For 14 point defects in crystals that contain silicon, we collect here the outward shift of the neighbours, maximum gap near the Fermi level, defect formation energy and maximum shift of a host atom as obtained from PBE calculations carried out in Quantum ESPRESSO.

| crystal | crystal structure | defect | mean outward shift of neighbours (Å) | max. gap near the Fermi level (eV) | defect formation energy (eV) | max. shift of a host atom (Å) |
|---|---|---|---|---|---|---|
| SiS2 | I-42d | Si vacancy, cell of 23 atoms | -0.530 | 1.98 | 4.61 | 0.9 |
| SiGeO4 | C222_1 | O vacancy (site 2 of 2), cell of 23 atoms | -0.287 | 4.41 | 3.86 | 0.6 |
| TiSiO4 | P2 | Ti vacancy (site 2 of 3), cell of 35 atoms | -0.199 | 1.70 | 14.71 | 1.1 |
| SiGe5N8 | Pm | N vacancy (site 3 of 8), cell of 27 atoms | -0.107 | 0.44 | 2.29 | 0.1 |
| Si3Ge3N8 | Pm | Si-on-Ge antisite (site 2 of 3), cell of 28 atoms | -0.084 | 3.12 | -2.50 | 0.1 |
| Hf2SiGeO8 | I-4 | Si-on-Hf antisite (site 2 of 2), cell of 24 atoms | -0.039 | 2.74 | 6.83 | 0.4 |
| Zr2HfSiO8 | Cmm2 | Hf-on-Zr antisite (site 1 of 2), cell of 24 atoms | -0.010 | 2.60 | -0.38 | 0.0 |
| Si3GeO8 | Cmmm | Ge-on-Si antisite (site 1 of 2), cell of 24 atoms | 0.068 | 3.46 | 3.25 | 0.1 |
| Si5GeN8 | Pm | Ge-on-Si antisite (site 5 of 5), cell of 28 atoms | 0.079 | 3.88 | 2.67 | 0.1 |
| TiSiC2 | P6_3mc | Ti vacancy, cell of 31 atoms | 0.090 | 0.24 | 7.10 | 0.2 |
| MgSiO3 | R32 | Mg-on-Si antisite, cell of 40 atoms | 0.187 | 5.08 | 4.15 | 0.2 |
| SiC | P3m1 | Si vacancy (site 4 of 5), cell of 39 atoms | 0.261 | 0.56 | 6.87 | 0.3 |
| HfSiC2 | P3m1 | Si-on-C antisite (next to 1 Hf and 3 Si), cell of 32 atoms | 0.267 | 0.51 | 1.35 | 0.5 |
| Si5Ge7N16 | P1 | Ge vacancy (site 6 of 7), cell of 27 atoms | 0.347 | 2.48 | 8.03 | 0.8 |

Of all entries, the Ti vacancy in TiSiO4 shows the largest maximum shift of a host atom and the Hf-on-Zr antisite in Zr2HfSiO8 the smallest. In most cases, a crystal with a higher defect formation energy than another also has a larger maximum shift of a host atom. An example of an exception is provided by the Ti vacancy in TiSiC2 and the O vacancy in SiGeO4. The defect formation energy is higher for the Ti vacancy in TiSiC2 (7.10 eV) than for the O vacancy in SiGeO4 (3.86 eV), but the maximum shift of a host atom is smaller for the Ti vacancy in TiSiC2, at 0.2 Å against 0.6 Å. Likewise, the Mg-on-Si antisite in MgSiO3 has a higher defect formation energy than the Si-on-C antisite in HfSiC2 (4.15 eV and 1.35 eV, respectively), but the maximum shift of a host atom of the Mg-on-Si antisite in MgSiO3 is smaller: 0.2 Å, compared with 0.5 Å for the Si-on-C antisite in HfSiC2. Each defect is treated as neutral, and its energy is defined relative to the pure elements, with which atoms are exchanged.